# Point defects in crystals that contain lithium: maximum gap near the Fermi level and maximum atomic spin moment

Using the unnamed code with PBE, we computed the maximum gap near the Fermi level and maximum atomic spin moment of 7 point defects in crystals that contain lithium. The table gives the values.

```
crystal      crystal structure                                                                defect  max. gap near the Fermi level (eV)  max. spin moment of an atom (μB)
Na4Li2MnCl8             I4/mmm                           middle pair of Br dopants, cell of 30 atoms                               2.475                               4.4
NaLiCr2O4                  P-1                                      N interstitial, cell of 33 atoms                               1.062                               2.3
Li2TiCoO4                 C2/m                                                                25% Ni                               0.233                               2.3
LiCoF4                  P2_1/c                                          Co vacancy, cell of 35 atoms                               0.301                               1.9
NaLiBrCl                   R3m  Se-doped, −1.5% biaxial strain in the (0001) plane, cell of 28 atoms                               3.486                               0.5
Li2TaNbO6                   R3                                      H interstitial, cell of 41 atoms                               3.397                               0.3
LiCoO2                    R-3m    Sn-doped, +2% biaxial strain in the (0001) plane, cell of 52 atoms                               0.842                               0.1
```

No clear trend linked the maximum atomic spin moment to the maximum gap near the Fermi level in this set of crystals. The largest maximum gap near the Fermi level in the table was found for Se-doped NaLiBrCl, at 3.486 eV. The smallest maximum gap near the Fermi level was that of Li2TiCoO4 with 25% Ni, at 0.233 eV.